We consider 9 films with (100) faces that contain oxygen. Their band gap and mean nearest-neighbour distance were calculated at the PBE level with VASP 6.6.1 and are listed in the table.

| crystal | crystal structure | film | band gap (eV) | mean nearest-neighbour distance (Å) |
|---|---|---|---|---|
| RuWO4(100) | Cmmm | 6.8 Å | 0.000 | 1.9058 |
| MoO2(100) | P4_2/mnm | 9.3 Å | 0.000 | 1.9428 |
| AlGaO3(100) | C2/m | 17.7 Å | 2.977 | 1.8635 |
| TiSnPb2O6(100) | I4/m | 11.4 Å | 2.010 | 2.0563 |
| KLaPdO3(100) | C2/m | 19.6 Å | 0.300 | 2.2291 |
| NaCuO2(100) | C2/m | 5.7 Å | 0.508 | 1.9763 |
| Sn3S2O4(100) | – | 7 Å, S at the surface | 0.314 | 2.1512 |
| Na2LiCo3O6(100) | C2/m | 12.6 Å | 0.580 | 1.9810 |
| HfO2(100) | Pca2_1 | 5.3 Å | 4.096 | 1.9921 |

The data give no clear sign that the band gap depends on the mean nearest-neighbour distance. The mean nearest-neighbour distance ranges from 1.8635 Å for AlGaO3(100) to 2.2291 Å for KLaPdO3(100).